Band gap and mean nearest-neighbour distance of crystals of space group Pmmm that contain tin

We calculated the band gap and mean nearest-neighbour distance of 9 crystals of space group Pmmm that contain tin with r2SCAN in GPAW. The results are collected in the table below. The column with the mean atomic mass was not calculated. It is obtained from the formula of each crystal. Whether each of these crystals can be made is not something this kind of calculation can tell. Some of them exist only on paper.

\begin{tabular}{lrrr}
\hline
crystal & mean atomic mass (u) & band gap (eV) & mean nearest-neighbour distance (Å) \\
\hline
V12AlSn3 & 62.15 & 0.00 & 2.4842 \\
Mg3SnTe2Se2 & 75.60 & 0.00 & 2.8751 \\
CdSnB4 & 45.73 & 0.00 & 2.1099 \\
Ge3SnTe4 & 105.88 & 0.00 & 2.9962 \\
SiGeSn2Te8 & 113.24 & 0.00 & 2.8002 \\
CsSnIBrCl & 98.77 & 0.46 & 3.1336 \\
GeSn3O8 & 46.40 & 1.53 & 1.9868 \\
CsSnI2Br & 117.06 & 1.81 & 3.2678 \\
SrCaTiSnO6 & 39.03 & 3.31 & 2.1228 \\
\hline
\end{tabular}

The mean nearest-neighbour distance and the mean atomic mass tend to rise together: a larger mean nearest-neighbour distance usually goes with a higher mean atomic mass. CsSnIBrCl and SiGeSn2Te8 do not follow this tendency. CsSnIBrCl has the larger mean nearest-neighbour distance (3.1336 Å against 2.8002 Å), but its mean atomic mass is lower (98.77 u against 113.24 u). The mean nearest-neighbour distance is largest for CsSnI2Br, at 3.2678 Å, and smallest for GeSn3O8, at 1.9868 Å.